### Calculated density, bulk modulus and Young's modulus of crystals of three elements

For 11 crystals of three elements, the table gives the density, bulk modulus and Young's modulus. The calculations used rigid-ion Morse as implemented in LAMMPS 22 Jul 2025.

```
crystal,density (g/cm³),bulk modulus (GPa),Young's modulus (GPa)
Li4GeO4 (P-1),2.95,69.3,86
SrMg3O4 (Pm-3m),3.89,117.7,175
Al2SnO5 (Pnma),4.62,143.3,176
Mg4MnO5 (I4/mmm),3.93,158.4,237
Ba3Zr2O7 (I4/mmm),6.07,131.0,171
Mg4CoO5 (Immm),4.11,167.0,250
Sr2TiO4 (I4/mmm),4.92,118.1,149
Zr3GeO8 (Pmmm),5.46,267.8,292
Zn2SiO4 (Pbam),5.76,201.3,241
Mg3Zn2O5 (R-3m),5.05,176.7,264
Si3GeO8 (C2),2.72,8.9,44
```

- In general, a higher density goes with a higher bulk modulus, with some exceptions.
- An exception is Ba3Zr2O7. Its density is higher than that of Mg4CoO5 (6.07 g/cm³ against 4.11 g/cm³), but its bulk modulus is lower: 131.0 GPa against 167.0 GPa.
- A second deviation occurs for Sr2TiO4 and Mg4MnO5. Although the density of Sr2TiO4 is higher (4.92 g/cm³ against 3.93 g/cm³), its bulk modulus is lower (118.1 GPa against 158.4 GPa).
- Crystals that contain germanium (3 of them) have a mean density of 3.71 g/cm³, compared with 4.79 g/cm³ for the others.